### Band gaps for a set of crystals of space group R-3m

Here we list band gaps for 14 crystals of space group R-3m. The calculations used HSE06 and were run in VASP 6.6.1. Structure relaxation was done with r2SCAN prior to the calculations listed here. Note on mean atomic mass: it is derived from the formula alone.

```
crystal	band gap (eV)	mean atomic mass (u)
Bi2Te3	0.0	160.15
CuAsTe2	0.0	98.42
Ta2WB6	0.0	67.84
TiPt	0.0	121.47
MgSe2	0.7	60.75
MgPb3S4	0.8	96.77
Sc3AlN4	1.3	27.23
Li3Fe3NiO8	2.0	25.00
Al4C3	2.2	20.57
Li3Fe3PtO8	2.4	34.10
Rb4TeS	2.6	83.59
Li3Fe3PdO8	2.6	28.18
Ti3Cd2O8	3.3	38.19
LiAlO2	8.4	16.48
```

As a rule of thumb, a higher mean atomic mass comes with a smaller band gap in this table. Some crystals do not follow it. The trend does not hold for Rb4TeS and Sc3AlN4. Mean atomic mass: 83.59 u for Rb4TeS, 27.23 u for Sc3AlN4. Band gap: 2.6 eV for Rb4TeS, 1.3 eV for Sc3AlN4. So Rb4TeS has the higher mean atomic mass, but its band gap is larger. Likewise, Ti3Cd2O8 has a higher mean atomic mass than Li3Fe3NiO8, 38.19 u against 25.00 u, but a larger band gap, 3.3 eV against 2.0 eV. Replacing one element by the next one down its group does not move the band gap steadily in one direction: Li3Fe3NiO8 2.0 eV, Li3Fe3PdO8 2.6 eV, Li3Fe3PtO8 2.4 eV.